### Calculated Fermi velocity, formation energy and minimum optical phonon frequency for crystals that contain copper

The table lists Fermi velocity, formation energy and minimum optical phonon frequency for 9 crystals that contain copper. We compute every value with HSE06, running the unnamed code.

| crystal | mean Fermi velocity (×10⁵ m/s) | formation energy (eV/atom) | min. optical phonon at Γ (cm⁻¹) |
|---|---|---|---|
| NiCuPdSn (Pmmm) | 7.90 | -0.316 | 116 |
| NiCuPdSb (Pmmm) | 7.42 | -0.248 | 79 |
| La2CuAg (P4/mmm) | 5.78 | -0.214 | 62 |
| Ta2CuRu (Cmmm) | 6.09 | -0.139 | 101 |
| InCu2Au (P4/mmm) | 13.18 | -0.117 | 59 |
| NbAlCu2 (P4/mmm) | 6.36 | -0.114 | 143 |
| TaAlCu2 (P4/mmm) | 7.12 | -0.088 | 133 |
| BaNiCu2 (R3m) | 6.35 | 0.006 | 42 |
| TaCu2 (P6/mmm) | 6.71 | 0.084 | 99 |

In this table, Fermi velocity and formation energy don't track each other in any clear way. InCu2Au has the highest Fermi velocity in the table, 13.18 ×10⁵ m/s, and La2CuAg has the lowest, 5.78 ×10⁵ m/s.